Using VASP, the volume per atom and maximum atomic spin moment were calculated at the PBE level for 7 crystals of three elements, and the values are summarised in the following table. Unlike the other columns, the mean atomic mass is obtained from the formula rather than from the calculations.

```
crystal   structure  mean atomic mass (u)  volume per atom (Å³)  max. spin moment of an atom (μB)
SmH3O3       P6_3/m                  28.8                   9.5                              4.96
V7Fe3B8      P6/mmm                  33.9                   9.2                              1.61
CaNi9Ag2   P6_3/mmc                  65.3                  13.3                              0.52
Co6Mo6C       Fd-3m                  72.4                  12.3                              0.26
Hf9NiW4    P6_3/mmc                 171.5                  19.8                              0.00
Sr4Mn3P5       Amm2                  55.8                  22.7                              3.37
ZrAlCo         Amm2                  59.0                  15.5                              0.00
```

The maximum atomic spin moment broadly decreases as the mean atomic mass increases across the table. The comparison of Co6Mo6C with ZrAlCo runs counter to this trend. Although Co6Mo6C has the higher mean atomic mass of the two (72.4 u against 59.0 u), its maximum atomic spin moment is larger (0.26 μB against 0.00 μB).